The density and mean nearest-neighbour distance of crystals that contain carbon

Below, 7 crystals that contain carbon are compared by their density and mean nearest-neighbour distance, each calculated with PBEsol as implemented in VASP.

| crystal | structure | density (g/cm³) | mean nearest-neighbour distance (Å) |
|---|---|---|---|
| Si2GeC2 | Cm | 4.145 | 1.95 |
| NbVC | P3m1 | 7.044 | 2.08 |
| HfTa2W3C6 | Pm | 14.944 | 2.17 |
| Zr3Ta3C4 | P3m1 | 10.167 | 2.20 |
| ZrHf4NbC2N4 | Amm2 | 11.716 | 2.24 |
| Ti3Nb3Al2C4 | P-3m1 | 5.670 | 2.25 |
| In3Tl5C6 | Pm | 9.439 | 2.26 |

Of all entries, HfTa2W3C6 shows the highest density, 14.944 g/cm³, and Si2GeC2 the lowest, 4.145 g/cm³. Knowing the density of a crystal here tells us little about its mean nearest-neighbour distance.